What you see in the table are the density, mean nearest-neighbour distance and formation energy of 10 crystals of space group Pmmn, calculated with MACE-MPA-0 using MACE 0.3.16. The mean atomic mass is just the formula's atomic masses averaged, so it is not an output of the calculations.

| crystal | mean atomic mass (u) | density (g/cm³) | mean nearest-neighbour distance (Å) | formation energy (eV/atom) |
|---|---|---|---|---|
| Nb3CN2 | 53.1 | 7.90 | 2.2003 | -0.81 |
| TiSiGe2O8 | 29.1 | 5.09 | 1.8464 | -2.36 |
| Pd3Sn | 109.5 | 11.04 | 2.8113 | -0.49 |
| Cs3AuGe4 | 110.8 | 4.86 | 3.0155 | -0.29 |
| Hf2CN | 95.7 | 13.24 | 2.2673 | -1.49 |
| Rb3AuGe4 | 93.0 | 4.55 | 2.9326 | -0.26 |
| Mg2SeS | 39.9 | 3.44 | 2.6381 | -1.33 |
| Cd2SeS | 84.0 | 6.26 | 2.7645 | -0.50 |
| HfSnO4 | 60.2 | 8.71 | 2.0531 | -2.66 |
| CoRuSi4 | 45.4 | 5.39 | 2.3210 | -0.39 |

The formation energy spans from -2.66 eV/atom for HfSnO4 up to -0.26 eV/atom for Rb3AuGe4. If you sort by formation energy, the mean nearest-neighbour distance tends to climb along with it. It is a tendency, not a strict rule. CoRuSi4 and Cd2SeS go against the trend. CoRuSi4 has the higher formation energy of the two (-0.39 eV/atom versus -0.50 eV/atom), but its mean nearest-neighbour distance of 2.3210 Å is smaller than the 2.7645 Å we get for Cd2SeS.